## Calculated minimum direct gaps for crystals of space group Cm that contain nitrogen

Using GPAW 26.7.0 with PBE0@PBE, the minimum direct gaps were calculated for 7 crystals of space group Cm that contain nitrogen. The table shows the results. The crystal structures were relaxed beforehand with PBE+D3(BJ), a different method from the one used for these values. Unlike the other columns, the mean atomic mass is not calculated but taken from the formula.

| crystal | minimum direct gap (eV) | mean atomic mass (u) |
|---|---|---|
| Al2GaBN4 | 5.0 | 23.82 |
| Al2GaB3N6 | 4.2 | 20.01 |
| Al2BAsN4 | 3.5 | 24.47 |
| GaB3PN3 | 3.2 | 21.89 |
| AlB3PN3 | 3.1 | 16.55 |
| Ta2PdBr3N3 | 2.5 | 83.34 |
| AlB7P2N6 | 2.5 | 15.54 |

In this table, no clear link between the mean atomic mass and the minimum direct gap can be seen. Averaged over the 3 crystals that contain gallium, the minimum direct gap is 4.1 eV, compared with 2.9 eV for the rest.